Here we give the density and formation energy of 10 crystals that contain nitrogen. The values come from PBEsol calculations in the unnamed plane-wave code.

```
crystal,density (g/cm³),formation energy (eV/atom)
Al2Ga4As5N (Pm),4.94,-0.33
LuScGa6N8 (C2/m),7.58,-0.54
Ti2TaWN2 (P4mm),11.24,-0.65
Hf2Si3N5 (I4/mmm),8.34,-0.70
Ga3AlN4 (Amm2),5.21,-0.75
TaMo2N3 (P-6m2),11.42,-0.77
Nb4V2C3N3 (P3m1),7.55,-0.85
ScGaN2 (Fd-3m),5.76,-1.07
Zr3TiN4 (Pm-3m),6.95,-1.88
La3Mo2N3O4 (I-4m2),7.43,-2.13
```

The formation energy is highest for Al2Ga4As5N (-0.33 eV/atom) and lowest for La3Mo2N3O4 (-2.13 eV/atom). No clear pattern connects the formation energy with the density in this table.